**The mean nearest-neighbour distance and surface energy of selected films with (11-20) faces, as calculated**

Each row of the table corresponds to one of 10 films with (11-20) faces and gives its mean nearest-neighbour distance and surface energy. The values were calculated with PET-MAD-S 1.6 using UPET.

```json
[
  {"crystal": "InBP2(11-20)", "crystal structure": "R3m", "film": "5.4 Å", "mean nearest-neighbour distance (Å)": 2.0708, "surface energy (J/m²)": 0.33},
  {"crystal": "TaNbC(11-20)", "crystal structure": "P3m1", "film": "4.7 Å", "mean nearest-neighbour distance (Å)": 2.1006, "surface energy (J/m²)": 3.50},
  {"crystal": "GeSn2C(11-20)", "crystal structure": "R3m", "film": "3.9 Å", "mean nearest-neighbour distance (Å)": 2.2218, "surface energy (J/m²)": 0.57},
  {"crystal": "Zn4CdSeS4(11-20)", "crystal structure": "R3m", "film": "3.9 Å", "mean nearest-neighbour distance (Å)": 2.2837, "surface energy (J/m²)": 0.39},
  {"crystal": "Mg2Zn3S5(11-20)", "crystal structure": "R3m", "film": "5.8 Å", "mean nearest-neighbour distance (Å)": 2.3077, "surface energy (J/m²)": 0.60},
  {"crystal": "BeTe(11-20)", "crystal structure": "wurtzite", "film": "8.0 Å", "mean nearest-neighbour distance (Å)": 2.3900, "surface energy (J/m²)": 0.41},
  {"crystal": "CuAgBr2(11-20)", "crystal structure": "R3m", "film": "8.4 Å", "mean nearest-neighbour distance (Å)": 2.4568, "surface energy (J/m²)": 0.08},
  {"crystal": "Cd3Hg2Se2S3(11-20)", "crystal structure": "R3m", "film": "4.3 Å", "mean nearest-neighbour distance (Å)": 2.4932, "surface energy (J/m²)": 0.28},
  {"crystal": "HgZnTe2(11-20)", "crystal structure": "P3m1", "film": "6.7 Å", "mean nearest-neighbour distance (Å)": 2.6491, "surface energy (J/m²)": 0.23},
  {"crystal": "HgCdTe2(11-20)", "crystal structure": "P3m1", "film": "11.5 Å", "mean nearest-neighbour distance (Å)": 2.8008, "surface energy (J/m²)": 0.21}
]
```

Of all entries, TaNbC(11-20) has the highest surface energy, at 3.50 J/m², while CuAgBr2(11-20) has the lowest surface energy, at 0.08 J/m². A higher surface energy mostly goes together with a smaller mean nearest-neighbour distance in this set, with some exceptions. Set against InBP2(11-20), Mg2Zn3S5(11-20) breaks the pattern: with 0.60 J/m² its surface energy is higher than the 0.33 J/m² of InBP2(11-20), but with 2.3077 Å its mean nearest-neighbour distance is larger than the 2.0708 Å of InBP2(11-20). The crystals HgZnTe2(11-20) and CuAgBr2(11-20) likewise depart from the tendency. Although HgZnTe2(11-20) has the higher surface energy of the two, 0.23 J/m² against 0.08 J/m² for CuAgBr2(11-20), it shows the larger mean nearest-neighbour distance, 2.6491 Å against 2.4568 Å.